# Calculated minimum direct gaps of crystals of space group I-4

Using GPAW with PBEsol, we computed the minimum direct gaps of 17 crystals of space group I-4, and the table reports the results. All structures used here were relaxed beforehand with r2SCAN. The mean atomic mass is given for reference and follows from the formula, not from the calculations.

```json
[
  {"crystal": "BeAg2SnS4", "mean atomic mass (u)": 59, "minimum direct gap (eV)": 0.90},
  {"crystal": "LiGeBO4", "mean atomic mass (u)": 22, "minimum direct gap (eV)": 5.16},
  {"crystal": "ZnBeGe2N4", "mean atomic mass (u)": 34, "minimum direct gap (eV)": 2.52},
  {"crystal": "InPS4", "mean atomic mass (u)": 46, "minimum direct gap (eV)": 2.43},
  {"crystal": "NaLaW2O8", "mean atomic mass (u)": 55, "minimum direct gap (eV)": 4.09},
  {"crystal": "AlPO4", "mean atomic mass (u)": 20, "minimum direct gap (eV)": 6.19},
  {"crystal": "NaScW2O8", "mean atomic mass (u)": 47, "minimum direct gap (eV)": 3.25},
  {"crystal": "Be2GeSnAs4", "mean atomic mass (u)": 64, "minimum direct gap (eV)": 0.94},
  {"crystal": "LiSiBO4", "mean atomic mass (u)": 16, "minimum direct gap (eV)": 7.11},
  {"crystal": "ZnSnPbSe4", "mean atomic mass (u)": 101, "minimum direct gap (eV)": 1.16},
  {"crystal": "NaInW2O8", "mean atomic mass (u)": 53, "minimum direct gap (eV)": 2.13},
  {"crystal": "SrCdSn2P4", "mean atomic mass (u)": 70, "minimum direct gap (eV)": 0.25},
  {"crystal": "YGa2InN4", "mean atomic mass (u)": 50, "minimum direct gap (eV)": 1.61},
  {"crystal": "MoSnS4", "mean atomic mass (u)": 57, "minimum direct gap (eV)": 0.21},
  {"crystal": "YScGa2N4", "mean atomic mass (u)": 41, "minimum direct gap (eV)": 2.67},
  {"crystal": "Ga2CdSe4", "mean atomic mass (u)": 81, "minimum direct gap (eV)": 1.38},
  {"crystal": "TiSnS4", "mean atomic mass (u)": 49, "minimum direct gap (eV)": 1.15}
]
```

Crystals with a larger minimum direct gap tend to have a lower mean atomic mass, although the trend is not strict. An example that departs from the trend is ZnSnPbSe4. Its minimum direct gap of 1.16 eV lies above the 0.21 eV of MoSnS4, yet its mean atomic mass is higher: 101 u against 57 u. A similar minimum direct gap does not imply a similar mean atomic mass, as ZnSnPbSe4 and TiSnS4 show: 1.16 eV and 1.15 eV in minimum direct gap, but 101 u and 49 u in mean atomic mass.